Calculated band gap and formation energy of crystals of space group R-3

Calculated values of band gap and formation energy are reported here for 13 crystals of space group R-3. They were obtained with Quantum ESPRESSO at the PBEsol level.

| crystal | band gap (eV) | formation energy (eV/atom) |
|---|---|---|
| SnPb6S7 | 0.00 | -0.55 |
| Mo6SnS8 | 0.00 | -0.76 |
| Ba2CoB6O12 | 0.00 | -2.48 |
| FeNi3S8 | 0.00 | -0.45 |
| InCu6AuS4 | 0.00 | 0.03 |
| Ba2CuB6O12 | 0.00 | -2.45 |
| AgAsS2 | 0.96 | -0.13 |
| AlCuC2O6 | 1.39 | -1.62 |
| Li2NbVO6 | 1.40 | -2.44 |
| Ag2WSnO6 | 1.70 | -1.33 |
| Li2MoGeO6 | 2.38 | -1.97 |
| LiSbO3 | 2.98 | -1.71 |
| NaLiN2O6 | 3.02 | -1.08 |

The band gap and the formation energy do not appear to be correlated in any obvious way for these crystals. The mean band gap is 2.44 eV for the 4 crystals that contain lithium and 0.45 eV for those that do not.